VASP 6.6.1 calculations with PBE+U gave the formation energy, band gap on the k-point mesh and volume per atom of the 12 crystals that contain oxygen set out in the table. A gap below 0.1 eV counts as zero. Unlike the other columns, the mean atomic mass is not a computed quantity but follows from the formula.

```
crystal,structure,formation energy (eV/atom),gap on the k-point mesh (eV),mean atomic mass (u),volume per atom (Å³)
CaLaCrO4,Cmcm,-3.183,2.97,42.1,13.1
Mg3Cr8NiO16,Cm,-2.486,2.91,28.7,10.8
Lu2CrFeO6,P2_1/c,-3.081,2.30,55.4,11.0
Mg2MnFe2O5,P1,-2.209,2.28,29.5,10.3
Cs2CrO3,Cmce,-1.957,1.92,61.0,23.0
CsV2CoO7,P2/c,-2.111,1.88,36.9,13.6
TbCr3PbO7,Cmm2,-2.199,0.65,52.8,14.3
CrAg2SnO5,P1,-1.289,0.33,51.8,14.9
Ca4MnFe8O17,C2,-2.181,0.28,31.1,12.2
CoRh3O6,Amm2,-1.201,0.00,46.4,11.2
Li4Ni3BiO8,R-3m,-1.631,0.00,33.8,9.8
V4Sb2O11,C2/m,-2.203,0.00,36.7,12.2
```

Band gap on the k-point mesh and formation energy broadly run against each other here: a larger band gap on the k-point mesh usually comes with a lower formation energy. Compare Cs2CrO3 and V4Sb2O11. Although Cs2CrO3 has the larger band gap on the k-point mesh (1.92 eV, with 0.00 eV for V4Sb2O11), its formation energy is higher, at -1.957 eV/atom against -2.203 eV/atom. With a band gap on the k-point mesh of 2.30 eV, Lu2CrFeO6 is very near Mg2MnFe2O5 at 2.28 eV. The formation energy is another matter: -3.081 eV/atom against -2.209 eV/atom.